### Volume per atom, formation energy and minimum direct gap of crystals of space group C2

We take 10 crystals of space group C2 and compare their volume per atom, formation energy and minimum direct gap, calculated with PBEsol using CP2K. Mean atomic mass is read off the composition, so it is not a result of the runs.

| crystal | volume per atom (Å³) | formation energy (eV/atom) | mean atomic mass (u) | minimum direct gap (eV) |
|---|---|---|---|---|
| AlGaCu2Te2Se2 | 24.6 | −0.404 | 79.62 | 0.189 |
| AlGaCu2Se2S2 | 20.0 | −0.610 | 55.73 | 0.631 |
| Li2ZnSiSe2S2 | 20.6 | −0.903 | 41.18 | 2.194 |
| GeC3O8 | 9.0 | −1.032 | 19.72 | 3.769 |
| ZrHfSe2S2 | 29.9 | −1.086 | 81.96 | 1.855 |
| TiGe2O6 | 14.9 | −2.031 | 32.12 | 4.027 |
| InB3O6 | 12.3 | −2.176 | 24.32 | 3.457 |
| K2TaNbO6 | 15.7 | −2.611 | 44.80 | 3.755 |
| Li2TaNbO6 | 12.0 | −2.680 | 38.37 | 3.804 |
| ScB3O6 | 11.6 | −2.695 | 17.34 | 4.498 |

The largest minimum direct gap belongs to ScB3O6, at 4.498 eV, and the smallest minimum direct gap to AlGaCu2Te2Se2, at 0.189 eV. On the whole, the crystals with a higher formation energy are the ones with a smaller minimum direct gap. Take GeC3O8 and InB3O6: the formation energy is higher for GeC3O8 (−1.032 eV/atom against −2.176 eV/atom), but the minimum direct gap is larger (3.769 eV against 3.457 eV).